This brief covers 12 crystals with the Heusler structure. The formation energy, density and lattice parameter a in the table come from my LDA calculations in GPAW. The column for mean atomic mass is derived from each formula, not computed.

```
crystal  formation energy (eV/atom)  density (g/cm³)  a (Å)  mean atomic mass (u)
Y2AgAu                       -0.660             9.17  7.044                120.66
LuInPd2                      -0.862            11.92  6.543                125.66
HgPd2Sb                      -0.258            12.88  6.512                133.80
TiInAu2                      -0.381            13.43  6.506                139.16
Ag2PdSn                      -0.098            10.92  6.449                110.22
TiGaAu2                      -0.387            13.32  6.342                127.88
TiAlAu2                      -0.519            12.25  6.335                117.20
Ta2ZnMo                       0.057            13.85  6.308                130.81
AgAuPd2                      -0.024            14.00  6.262                129.42
LuNi2Sn                      -0.562            11.29  6.231                102.77
LiGa2Ir                      -0.520            10.56  5.973                 84.65
Al2NiRu                      -0.684             7.29  5.796                 53.43
```

On the whole, the formation energy follows the density: a higher density mostly comes with a higher formation energy. I note an exception in LuInPd2 and LiGa2Ir. The density is 11.92 g/cm³ for LuInPd2 and 10.56 g/cm³ for LiGa2Ir, and the formation energy is -0.862 eV/atom and -0.520 eV/atom, so the formation energy of LuInPd2 is lower. The formation energy is highest for Ta2ZnMo and lowest for LuInPd2, at 0.057 eV/atom and -0.862 eV/atom respectively. Down the group, the formation energy grows step by step: TiAlAu2 -0.519 eV/atom, TiGaAu2 -0.387 eV/atom, TiInAu2 -0.381 eV/atom.